## Computed degree of spin polarisation near the Fermi level, density of states near the Fermi level and maximum atomic spin moment of selected crystals that contain manganese

Listed are 7 crystals that contain manganese with their degree of spin polarisation near the Fermi level, density of states near the Fermi level and maximum atomic spin moment, as calculated by optB88-vdW in VASP 6.6.1. The geometries were taken from an earlier relaxation with PBE. The mean atomic mass follows directly from the formula of each crystal and is not a calculated result.

| crystal | degree of spin polarisation (%) | DOS within 0.2 eV of the Fermi level (states/eV per atom) | mean atomic mass (u) | max. spin moment of an atom (μB) |
|---|---|---|---|---|
| MnCoRu2 (Imm2) | 3 | 1.2 | 79.00 | 2.72 |
| MnCoNi5Pt (Pmmm) | 42 | 1.3 | 75.30 | 3.27 |
| MnCoNi2 (F-43m) | 52 | 1.6 | 57.81 | 3.12 |
| Mn2Ni5 (Immm) | 44 | 1.1 | 57.62 | 3.34 |
| MnFe2Co (Imm2) | 26 | 1.1 | 56.39 | 2.28 |
| Mn6AlGaC2 (Fm-3m) | 39 | 0.8 | 45.04 | 1.32 |
| MnAl4Cu (I422) | 42 | 0.4 | 37.74 | 1.15 |

On the whole, the density of states near the Fermi level is higher where the maximum atomic spin moment is larger, although the tendency is not strict. An exception is seen for Mn2Ni5 and MnCoNi2: Mn2Ni5 has the larger maximum atomic spin moment of the two (3.34 μB against 3.12 μB), yet its density of states near the Fermi level is lower (1.1 states/eV per atom against 1.6 states/eV per atom).

The 3 crystals that contain nickel have a mean maximum atomic spin moment of 3.24 μB, the others one of 1.87 μB. At the ends of the range of the maximum atomic spin moment stand Mn2Ni5 (3.34 μB) and MnAl4Cu (1.15 μB).